Cadmium-doped crystals that contain selenium, calculated maximum gap near the Fermi level and substitution energy

This record gives calculated maximum gap near the Fermi level and substitution energy for 8 cadmium-doped crystals that contain selenium. The calculations were run in GPAW 26.7.0 with PBE.

```
crystal     crystal structure                             defect  max. gap near the Fermi level (eV)  substitution energy (eV)
Li2ZnSnSe4                I-4         Cd-doped, cell of 32 atoms                               1.466                       0.2
ScGe2SbSe5                  –  Cd-doped, sheet, cell of 36 atoms                               0.877                      -0.4
NaTiCu3Se4              P-43m         Cd-doped, cell of 36 atoms                               0.729                       2.3
Ga2In2SeS3                 Pm         Cd-doped, cell of 32 atoms                               1.257                       1.0
ZnAl2Se4                  I-4         Cd-doped, cell of 35 atoms                               2.016                       2.0
HgSe                   P3_221         Cd-doped, cell of 24 atoms                               0.924                      -0.6
Zn2AlCuSe4              I-42m         Cd-doped, cell of 32 atoms                               0.810                       1.4
Ag3SbSe3                  R3c         Cd-doped, cell of 28 atoms                               0.883                       0.1
```

Across these crystals, the substitution energy gave no useful indication of the maximum gap near the Fermi level. The highest substitution energy in the table belonged to Cd-doped NaTiCu3Se4, at 2.3 eV, and the lowest to Cd-doped HgSe, at -0.6 eV. Defect energies were computed for neutral defects, with atoms exchanged against the pure elements.